**Table of density and lattice parameter a: crystals of space group P6_3/mcm that contain silicon**

The table lists density and lattice parameter a for 11 crystals of space group P6_3/mcm that contain silicon, calculated with PBEsol in VASP.

```
crystal   density (g/cm³)  a (Å)
Hf5Si3             11.276  7.817
Nb3W2Si3            9.947  7.407
Zr3W2Si3            9.034  7.672
Ti3W2Si3            8.287  7.353
Zr5SiSn3            7.501  8.595
Nb5Si3              7.159  7.504
Mn5Si3              6.850  6.662
Zr5Si3              5.969  7.935
La5Si3              5.670  8.861
V5Si3               5.466  7.054
Ti5Si3              4.470  7.401
```

Lattice parameter a ranges from 6.662 Å for Mn5Si3 to 8.861 Å for La5Si3. Here density says little about lattice parameter a. In the series Ti5Si3 7.401 Å, Zr5Si3 7.935 Å, Hf5Si3 7.817 Å, one element moves down its group, but the lattice parameter a neither rises nor falls all the way.